### Results for crystals that contain mercury: elastic constant C12, volume per atom, shear modulus and Poisson's ratio

The table below lists the elastic constant C12, volume per atom, shear modulus and Poisson's ratio of 8 crystals that contain mercury, all calculated with RPBE in SIESTA.

| crystal | C12 (GPa) | volume per atom (Å³) | shear modulus (GPa) | Poisson's ratio |
|---|---|---|---|---|
| RbHgF3 (cubic perovskite) | 33.99 | 20.2 | 16.66 | 0.361 |
| NaAuHg (P-6m2) | 63.90 | 22.8 | 13.25 | 0.338 |
| NaLiHg (P-6m2) | 17.75 | 23.5 | 8.42 | 0.295 |
| Hg4TeS3 (P-4m2) | 33.32 | 29.2 | 16.26 | 0.365 |
| CdHgSeS (P3m1) | 34.91 | 30.1 | 13.51 | 0.353 |
| MgHgTeSe (R3m) | 28.68 | 33.9 | 11.92 | 0.350 |
| HgTe (zinc blende) | 33.86 | 36.7 | 13.25 | 0.347 |
| HgTe (wurtzite) | 36.79 | 36.9 | 13.72 | 0.352 |

Crystals with a higher Poisson's ratio tend to have a higher shear modulus as well, although the trend is not strict. MgHgTeSe and NaAuHg are an example that does not fit. Although the Poisson's ratio of MgHgTeSe is higher (0.350, versus 0.338 for NaAuHg), its shear modulus is lower (11.92 GPa, versus 13.25 GPa). Hg4TeS3 stands out with the highest Poisson's ratio in the table (0.365), while the lowest Poisson's ratio belongs to NaLiHg (0.295).